We calculated the maximum shift of a host atom and outward shift of the neighbours of 8 point defects in crystals that contain silicon with MEAM, using LAMMPS 22 Jul 2025. The results are summarized in the table.

```
crystal	crystal structure	defect	max. shift of a host atom (Å)	mean outward shift of neighbours (Å)
Si5C	Imm2	C-on-Si antisite (next to 2 C), cell of 30 atoms	0.440	-0.42
Si7C	Amm2	Si vacancy (site 5 of 5), cell of 31 atoms	0.498	-0.36
Si4C	R3m	Si vacancy (site 1 of 8), cell of 29 atoms	0.774	-0.28
Si5C3	Pm	C vacancy (site 2 of 3), cell of 31 atoms	1.319	-0.21
Si3C	P-4m2	C vacancy, cell of 31 atoms	0.360	-0.18
Si2C3	I-4m2	C vacancy (site 4 of 4), cell of 49 atoms	0.168	-0.17
SiC	P6_3mc	C vacancy (site 2 of 2), cell of 31 atoms	0.149	-0.14
Si13C3	Pm	Si vacancy (site 4 of 13), cell of 31 atoms	0.086	0.01
```

Among these crystals, the C vacancy in Si5C3 has the largest maximum shift of a host atom (1.319 Å) and the Si vacancy in Si13C3 the smallest (0.086 Å). Crystals with a larger maximum shift of a host atom tend to have a smaller outward shift of the neighbours. One exception is the C vacancy in Si5C3. Its maximum shift of a host atom of 1.319 Å is larger than the 0.440 Å of the C-on-Si antisite in Si5C, but its outward shift of the neighbours, -0.21 Å, is larger than that of the C-on-Si antisite in Si5C, -0.42 Å.